### Computed band gap and mean nearest-neighbour distance for a set of crystals of space group R3m

Using CP2K 2026.2, we computed the band gap and mean nearest-neighbour distance of 9 crystals of space group R3m at the revPBE+D3(BJ) level. The results are listed in the table. The mean atomic mass listed in the table is not a calculated quantity but follows directly from the chemical formula. Band gaps calculated with revPBE+D3(BJ) are usually smaller than measured ones.

```json
[
  {"crystal": "MgZn4O5", "mean atomic mass (u)": 36.58, "band gap (eV)": 1.034, "mean nearest-neighbour distance (Å)": 1.9885},
  {"crystal": "InBAs2", "mean atomic mass (u)": 68.87, "band gap (eV)": 0.000, "mean nearest-neighbour distance (Å)": 2.2208},
  {"crystal": "Cd5Hg3Se4S4", "mean atomic mass (u)": 100.50, "band gap (eV)": 0.000, "mean nearest-neighbour distance (Å)": 2.5835},
  {"crystal": "CdHgSeS", "mean atomic mass (u)": 106.01, "band gap (eV)": 0.000, "mean nearest-neighbour distance (Å)": 2.5658},
  {"crystal": "ZnCdTe2", "mean atomic mass (u)": 108.25, "band gap (eV)": 0.838, "mean nearest-neighbour distance (Å)": 2.6759},
  {"crystal": "SnPbAs2", "mean atomic mass (u)": 118.94, "band gap (eV)": 0.228, "mean nearest-neighbour distance (Å)": 2.6602},
  {"crystal": "SnPbSbP", "mean atomic mass (u)": 119.66, "band gap (eV)": 0.417, "mean nearest-neighbour distance (Å)": 2.6440},
  {"crystal": "BiSb3Te5Se", "mean atomic mass (u)": 129.12, "band gap (eV)": 0.000, "mean nearest-neighbour distance (Å)": 3.0015},
  {"crystal": "Bi2Te2S", "mean atomic mass (u)": 141.04, "band gap (eV)": 0.521, "mean nearest-neighbour distance (Å)": 2.9624}
]
```

The band gap and the mean atomic mass vary largely independently of one another in the present data.